## The substitution energy, change in volume per atom and maximum gap near the Fermi level of point defects in crystals that contain aluminium

This table gathers the substitution energy, change in volume per atom and maximum gap near the Fermi level of 19 point defects in crystals that contain aluminium, all computed at the PBE level with VASP.

| crystal | crystal structure | defect | substitution energy (eV) | change in volume (%) | max. gap near the Fermi level (eV) |
|---|---|---|---|---|---|
| RbAlF4 | P4/mbm | Cd-doped, cell of 24 atoms | 8.45 | 8.3 | 5.690 |
| ScAlIn2O6 | R3 | Zn-doped, cell of 40 atoms | 5.84 | 1.7 | 2.196 |
| ScAl2InO6 | R3 | Ge-doped, cell of 40 atoms | 5.53 | 1.0 | 2.933 |
| AlN | wurtzite | Ge-doped, −1.5% biaxial strain in the (0001) plane, cell of 36 atoms | 4.95 | 1.3 | 3.223 |
| AlGa3O6 | Cm | N-doped, cell of 30 atoms | 4.29 | 0.7 | 1.470 |
| LaYAl2O6 | R32 | Zr-doped, cell of 40 atoms | 3.36 | −0.2 | 3.896 |
| Al2GaInN4 | Pm | Mg-doped, cell of 32 atoms | 2.46 | 1.2 | 1.649 |
| Al2O3 | C2/m | Zr-doped, cell of 30 atoms | 2.33 | 3.3 | 3.591 |
| Al5SbAs4 | I-4 | Sn-doped, cell of 40 atoms | 1.54 | 0.2 | 1.249 |
| AlP | Imm2 | Te-doped, +0.8% biaxial strain in the (110) plane, cell of 32 atoms | 1.47 | 0.9 | 1.266 |
| CdAl2O4 | spinel | Cu-doped, cell of 28 atoms | 1.43 | −2.5 | 2.068 |
| Al3Ga2InN6 | Cm | Mg-doped, cell of 24 atoms | 1.15 | 1.0 | 1.905 |
| Al7As5P2 | R3m | Mg-doped, cell of 42 atoms | 0.84 | 0.8 | 1.339 |
| AlBi3O6 | R3 | Pb-doped, cell of 30 atoms | 0.74 | 0.2 | 2.393 |
| Al2GaIn2N5 | R3m | S-doped, cell of 30 atoms | 0.65 | 4.8 | 0.622 |
| Al3InSb2AsP | Pmm2 | S-doped, cell of 32 atoms | 0.36 | −0.2 | 0.290 |
| Al2AsP | R3m | S-doped, cell of 28 atoms | 0.09 | −1.5 | 1.518 |
| YAl2N3 | P-3m1 | Zr-doped, cell of 24 atoms | −1.15 | 3.1 | 0.479 |
| Al2Ga2P3N | C2 | O-doped, cell of 32 atoms | −1.51 | 1.2 | 0.861 |

Crystals with a higher substitution energy tend, on the whole, to have a larger maximum gap near the Fermi level as well. One departure from the rule concerns N-doped AlGa3O6 and Pb-doped AlBi3O6. Although N-doped AlGa3O6 has the higher substitution energy (4.29 eV, compared with 0.74 eV), its maximum gap near the Fermi level of 1.470 eV is smaller than the 2.393 eV of Pb-doped AlBi3O6. Among these crystals, Cd-doped RbAlF4 has the highest substitution energy, at 8.45 eV, and O-doped Al2Ga2P3N the lowest, at −1.51 eV.

These energies describe neutral defects, where atoms are exchanged with the pure elements.